For 11 crystals of space group C2/m that contain oxygen, the table gives the density and volume per atom as calculated with MACE-MPA-0 in MACE 0.3.16. The mean atomic mass is not computed but derived from the chemical formula.

```
crystal      mean atomic mass (u)  density (g/cm³)  volume per atom (Å³)
TiRu3O8                     39.92            6.071                 10.92
Al3InO6                     29.18            4.375                 11.07
Ga4SnO8                     40.43            5.581                 12.03
ScInCu2O4                   43.86            5.295                 13.75
BaMoP2O8                    35.27            3.907                 14.99
Sr2SO5                      35.91            3.689                 16.16
BaCO3                       39.47            3.980                 16.47
Pb2SO5                      65.81            6.512                 16.78
LiLa3Au2O6                  76.13            6.583                 19.20
Sr2ZrHfS4O2                 60.52            4.948                 20.31
TaAsO                       90.62            7.357                 20.45
```

As a tendency, a higher mean atomic mass is found together with a larger volume per atom. Compared with TiRu3O8, BaMoP2O8 has the larger volume per atom (14.99 Å³ against 10.92 Å³), yet its mean atomic mass is lower, at 35.27 u against 39.92 u. Likewise, Sr2SO5 has a larger volume per atom than Ga4SnO8 (16.16 Å³ vs. 12.03 Å³) but a lower mean atomic mass (35.91 u vs. 40.43 u). Among these crystals, TaAsO has the largest volume per atom, at 20.45 Å³, and TiRu3O8 the smallest volume per atom, at 10.92 Å³. A pair with similar volume per atom but clearly different mean atomic mass is BaCO3 (16.47 Å³, 39.47 u) and Pb2SO5 (16.78 Å³, 65.81 u). These calculations do not show whether all of these crystals can be made, and some exist only on paper.